Calculated minimum direct gap, ionisation energy and electron affinity of films that contain tellurium

The 7 films that contain tellurium in the table are listed with their minimum direct gap, ionisation energy and electron affinity. These were obtained from calculations with vdW-DF-cx in SIESTA 5.4.2. The structures used here are those relaxed with PBE.

```
crystal            crystal structure    film  minimum direct gap (eV)  ionisation energy (eV)  electron affinity (eV)
Li2Te(110)              antifluorite  11.5 Å                      3.1                     5.1                     2.1
RbKLa2Te4(010)                  C2/m   7.1 Å                      1.1                     3.9                     2.7
MgZn2Te3(11-20)                 P3m1   8.9 Å                      2.2                     5.4                     3.3
MgTe(10-10)                   P6_3mc   8.0 Å                      2.2                     5.6                     3.5
Pb5Te4Se(100)                   C2/m  19.8 Å                      0.9                     4.8                     4.0
ZnBe3Te2S2(11-20)                R3m   5.8 Å                      1.4                     5.7                     4.2
HfGeTe4(110)                  Cmc2_1  11.5 Å                      0.6                     4.7                     4.2
```

The minimum direct gap ranges from 0.6 eV for HfGeTe4(110) to 3.1 eV for Li2Te(110). In most cases, a crystal whose electron affinity is larger has a smaller minimum direct gap. An exception: MgTe(10-10), with a larger electron affinity than RbKLa2Te4(010) (3.5 eV against 2.7 eV), has a minimum direct gap of 2.2 eV, which is larger than the 1.1 eV of RbKLa2Te4(010).